## Calculated band gaps of crystals of space group P31m

The following table reports calculated band gaps for 10 crystals of space group P31m. The calculations were made with LAK, and VASP was used throughout. Structural relaxation preceded these calculations and was carried out with r2SCAN. Unlike the other columns, the mean atomic mass requires no calculation, being fixed by the formula.

| crystal | band gap (eV) | mean atomic mass (u) |
|---|---|---|
| Ca6P3Br2Cl | 2.51 | 44 |
| Al6As5N | 1.65 | 46 |
| Mg3Si2GeAs6 | 0.00 | 54 |
| Al2Ga3SbAs3N3 | 0.00 | 54 |
| Ca6As3Br2Cl | 2.26 | 55 |
| Ca6Sb3Br2Cl | 1.78 | 67 |
| Ga3In2SbAs3N3 | 0.00 | 69 |
| Ca6Bi3Br2Cl | 1.23 | 89 |
| Zn5CdTe6 | 1.87 | 100 |
| ZnCd5Te6 | 1.44 | 116 |

A steady decline in the band gap is seen as one element moves down its group: Ca6P3Br2Cl 2.51 eV, Ca6As3Br2Cl 2.26 eV, Ca6Sb3Br2Cl 1.78 eV, Ca6Bi3Br2Cl 1.23 eV. Within this set of crystals, the band gap shows no evident dependence on the mean atomic mass.